## Table of maximum atomic spin moment, maximum shift of a host atom and outward shift of the neighbours: fluorine vacancies

I used VASP 6.6.1 with PBE to calculate the maximum atomic spin moment, maximum shift of a host atom and outward shift of the neighbours of the 17 fluorine vacancies in this table.

| crystal | crystal structure | defect | max. spin moment of an atom (μB) | max. shift of a host atom (Å) | mean outward shift of neighbours (Å) |
|---|---|---|---|---|---|
| RbMgF3 | cubic perovskite | F vacancy, cell of 34 atoms | 0.04 | 0.07 | 0.074 |
| Na5LiF6 | P-3m1 | F vacancy (site 2 of 3), cell of 35 atoms | 0.02 | 0.07 | 0.064 |
| LiF | I4/mmm | F vacancy, +0.5% biaxial strain in the (001) plane, cell of 31 atoms | 0.01 | 0.04 | 0.041 |
| MgF2 | Imma | F vacancy (3-fold site), cell of 23 atoms | 0.04 | 0.09 | 0.026 |
| Na3ZrF8 | Cmcm | F vacancy (next to 1 Na and 1 Zr), cell of 23 atoms | 0.39 | 0.78 | -0.001 |
| PbClF | P4/nmm | F vacancy, cell of 23 atoms | 0.10 | 0.17 | -0.020 |
| AlF3 | ReO3 type | F vacancy, cell of 31 atoms | 0.08 | 0.03 | -0.023 |
| RhF3 | R-3c | F vacancy, cell of 31 atoms | 0.36 | 0.08 | -0.035 |
| Ca3PbF8 | Pm-3m | F vacancy, cell of 23 atoms | 0.24 | 0.32 | -0.041 |
| LuF3 | P-3c1 | F vacancy (next to 9 F and 3 Lu), cell of 23 atoms | 0.18 | 0.50 | -0.053 |
| Ba2Zr2N3F3 | P-4m2 | F vacancy (4-fold site), cell of 29 atoms | 0.14 | 0.16 | -0.056 |
| MgZnF4 | Cmmm | F vacancy (next to 2 Mg and 1 Zn), −2% biaxial strain in the (001) plane, cell of 23 atoms | 0.27 | 0.48 | -0.070 |
| VF2 | P4_2/mnm | F vacancy, cell of 23 atoms | 2.81 | 0.11 | -0.087 |
| MgMnF4 | Cmmm | F vacancy (next to 1 Mg and 2 Mn), cell of 23 atoms | 4.58 | 0.17 | -0.093 |
| Mg3ZnF8 | Pmmm | F vacancy (site 2 of 4), cell of 35 atoms | 0.14 | 0.18 | -0.097 |
| MnF2 | P4_2/mnm | F vacancy, cell of 23 atoms | 4.58 | 0.12 | -0.103 |
| MnZnF4 | Cmmm | F vacancy (next to 2 Mn and 1 Zn), cell of 23 atoms | 4.56 | 0.87 | -0.386 |

Sorting by maximum atomic spin moment roughly reverses the order by outward shift of the neighbours, since larger maximum atomic spin moments tend to come with smaller outward shifts of the neighbours. The F vacancy in Na3ZrF8 and the F vacancy in Ba2Zr2N3F3 go against this. The F vacancy in Na3ZrF8 has the larger maximum atomic spin moment of the two, 0.39 μB compared with 0.14 μB, but its outward shift of the neighbours, -0.001 Å, is larger than the -0.056 Å of the F vacancy in Ba2Zr2N3F3.